For 9 point defects in crystals that contain zirconium we calculated the change in volume per atom and distance to the site's neighbours with PET-OMAD-S, using UPET 0.3.1, and collected the results in the table below.

```
crystal    crystal structure                      defect  change in volume (%)  mean distance to neighbours (Å)
Zr2TaNbN4               Pmm2                    12.5% Sc                 −0.48                             2.25
ZrAlNi                 P-62m                    11.1% Au                  2.18                             2.56
ZrN                NiAs type                     5.56% P                  2.92                             2.48
ZrTiSi4                 F222  Nb-doped, cell of 36 atoms                 −1.09                             2.69
Zr2As3P                   Pm                    6.25% Hf                 −0.11                             2.79
ZrAs                P6_3/mmc                     6.25% P                 −0.67                             2.56
Zr2Ga                 I4/mcm                      25% Ge                 −0.42                             2.81
BaZrO3      cubic perovskite  Hf-doped, cell of 40 atoms                 −0.28                             2.08
Ba3Zr2O7              I4/mmm                    14.3% Cl                  8.81                             2.63
```

We see no clear connection between the distance to the site's neighbours and the change in volume per atom of these crystals. The change in volume per atom ranges from −1.09 % for Nb-doped ZrTiSi4 to 8.81 % for Ba3Zr2O7 with 14.3% Cl.